### Calculated density, volume per atom and formation energy of crystals that contain tin

Here you'll find 13 crystals that contain tin. For each, the density, volume per atom and formation energy were calculated with PBEsol in VASP.

```
crystal	structure	density (g/cm³)	volume per atom (Å³)	formation energy (eV/atom)
ZnSn4Te4Se	R3m	6.597	28.433	-0.277
GeSnTe2	R-3m	6.540	28.343	-0.183
La3Rh3SnSb2	Amm2	9.035	22.210	-0.972
Cs2SnF6	P-3m1	4.840	19.003	-2.787
CuAgPdSn	Pm	10.369	15.876	-0.199
Ni4Ag2Au3Sn3	P-3m1	12.384	15.616	-0.075
Cu7Ag2Sn3	P3m1	9.408	14.954	0.059
CoCuAgSn	F-43m	9.869	14.682	0.172
Si3SnC2	P321	4.338	14.483	0.283
SiSn3C6	R3m	5.728	13.228	1.371
CaTa2SnO7	Imma	7.232	13.207	-2.721
HfRuSnPbO6	F-43m	9.076	12.834	-1.804
TiCu2SnO6	R3	6.069	10.661	-1.574
```

The formation energy doesn't follow the density in any obvious pattern across this table. The mean formation energy is -2.033 eV/atom across the 3 crystals that contain oxygen, compared with -0.261 eV/atom across the others. The formation energy ranges from -2.787 eV/atom for Cs2SnF6 up to 1.371 eV/atom for SiSn3C6.